# Crystals that contain phosphorus: estimated Vickers hardness and Poisson's ratio

Each of the 17 crystals that contain phosphorus in the table was calculated with PET-OMAD-S in UPET, and the columns give the estimated Vickers hardness and Poisson's ratio that came out.

| crystal | estimated Vickers hardness (GPa) | Poisson's ratio |
|---|---|---|
| Al2In2Sb3P (R3m) | 3.3 | 0.3105 |
| Ga3In5Sb5P3 (Pm) | 3.4 | 0.3055 |
| GaIn4Sb3P2 (Cm) | 3.4 | 0.3027 |
| Al4Ga4Sb6PN (I-42m) | 4.4 | 0.2866 |
| Al2In2SbP3 (Amm2) | 4.5 | 0.2998 |
| Al2GaSb2P (Cm) | 4.7 | 0.2733 |
| Ga4In2SbAs3P2 (P1) | 4.8 | 0.2772 |
| GaInP2 (R3m) | 5.1 | 0.2915 |
| Ga2In3P5 (I-4m2) | 5.2 | 0.2876 |
| AlGaIn2P4 (P3m1) | 5.2 | 0.2918 |
| Al8AsP7 (Cm) | 5.5 | 0.2857 |
| Al2In3AsP2N2 (Pm) | 5.5 | 0.3180 |
| Al3As2P (Imm2) | 5.7 | 0.2787 |
| Al5AsP4 (Imm2) | 6.2 | 0.2798 |
| In2BAsP2 (Imm2) | 6.3 | 0.2718 |
| Ga4P3N (P-43m) | 8.4 | 0.2552 |
| B2PN (P3m1) | 24.3 | 0.1988 |

The estimated Vickers hardness and the Poisson's ratio broadly run against each other here. Where the estimated Vickers hardness is higher, the Poisson's ratio is mostly lower. An example that breaks the trend is Al2In3AsP2N2, which has a higher estimated Vickers hardness than Al4Ga4Sb6PN (5.5 GPa and 4.4 GPa) but a Poisson's ratio that is higher (0.3180 and 0.2866). The 10 crystals that contain indium have a mean Poisson's ratio of 0.2956, the others one of 0.2654.